Crystals of space group I4/mmm that contain oxygen: mean nearest-neighbour distance and band gap from calculation

This table gathers mean nearest-neighbour distance and band gap for 9 crystals of space group I4/mmm that contain oxygen. All of them came from PBE calculations run in GPAW.

\begin{tabular}{lrr}
\hline
crystal & mean nearest-neighbour distance (Å) & band gap (eV) \\
\hline
Si2Sb2O & 2.086 & 0.000 \\
Sb2O5 & 1.917 & 0.000 \\
VO & 2.136 & 0.000 \\
Sr2CrO4 & 2.105 & 0.000 \\
Ca4Sb2O & 2.696 & 0.953 \\
NaAgO & 2.176 & 1.275 \\
RbAgO & 2.342 & 1.432 \\
CsAgO & 2.394 & 1.459 \\
KAgO & 2.291 & 1.503 \\
\hline
\end{tabular}

Broadly, the crystals with the larger mean nearest-neighbour distances were also those with the larger band gaps. A counterexample came from Ca4Sb2O and KAgO: with 2.696 Å the mean nearest-neighbour distance of Ca4Sb2O was larger than the 2.291 Å of KAgO, but its band gap of 0.953 eV was smaller than 1.503 eV. For the 4 crystals that contain silver, the average band gap was 1.417 eV. The remaining crystals averaged 0.191 eV.